We report calculated formation energy, density of states near the Fermi level and lattice parameter a for 14 crystals of space group P4/nmm that contain silicon. Calculations used r2SCAN in the unnamed plane-wave code.

| crystal | formation energy (eV/atom) | DOS within 0.2 eV of the Fermi level (states/eV per atom) | a (Å) |
|---|---|---|---|
| NaAlSi | -0.149 | 0.1 | 4.1119 |
| TaSiGe | -0.250 | 0.3 | 3.3217 |
| TaSiAs | -0.549 | 0.2 | 3.5006 |
| ThCu2Si2 | -0.559 | 0.2 | 4.1275 |
| ThPt2Si2 | -1.193 | 0.3 | 4.2761 |
| LaRuSi | -0.851 | 0.7 | 4.2457 |
| NaCdSi | 0.088 | 0.4 | 4.2899 |
| LaFeSi | -0.429 | 0.9 | 4.0831 |
| ScTiSi | -0.748 | 0.8 | 3.8834 |
| BaMgSi | -0.477 | 0.1 | 4.6500 |
| LaPt2Si2 | -1.191 | 0.5 | 4.2993 |
| HfTiSi | -0.775 | 0.8 | 3.7589 |
| ZrTiSi | -0.826 | 0.8 | 3.7947 |
| LiAlSi | -0.173 | 0.1 | 3.9985 |

Density of states near the Fermi level and lattice parameter a show no systematic correlation here. Among the listed crystals, lattice parameter a is largest for BaMgSi (4.6500 Å) and smallest for TaSiGe (3.3217 Å).